# Computed surface energy, ionisation energy, electron affinity and band gap for films that contain aluminium

Listed below are 7 films that contain aluminium together with their surface energy, ionisation energy, electron affinity and band gap. These quantities were computed at the PBE level, and VASP 6.6.1 was used for all calculations.

\begin{tabular}{lrrrrrr}
\hline
crystal & crystal structure & film & surface energy (J/m²) & ionisation energy (eV) & electron affinity (eV) & band gap (eV) \\
\hline
GaAlSb2(010) & Pmc2\_1 & 15.2 Å & 0.463 & 4.613 & 3.997 & 0.62 \\
Al2GaSbAs2(010) & Cm & 4.2 Å & 0.464 & 5.328 & 3.623 & 1.70 \\
Al2GaAs3(100) & I-4m2 & 4.1 Å & 0.527 & 5.494 & 3.721 & 1.77 \\
AlGa2AsP2(11-20) & P3m1 & 7.9 Å & 0.700 & 5.342 & 4.098 & 1.24 \\
Sc4AlInN6(010) & Cmmm & 13.4 Å & 0.935 & 3.795 & 3.393 & 0.40 \\
ScAlIn2N4(010) & Cm & 6.9 Å & 1.301 & 4.918 & 3.685 & 1.23 \\
Sc2AlN3(001) & C2/m & 5.9 Å & 1.837 & 3.399 & 1.659 & 1.74 \\
\hline
\end{tabular}

- In most cases, the ionisation energy is higher where the electron affinity is larger.
- A deviation is observed for GaAlSb2(010) compared with Al2GaSbAs2(010). Its electron affinity is larger (3.997 eV against 3.623 eV), but its ionisation energy (4.613 eV) is lower than that of Al2GaSbAs2(010) (5.328 eV).
- The electron affinity ranges from 1.659 eV for Sc2AlN3(001) to 4.098 eV for AlGa2AsP2(11-20).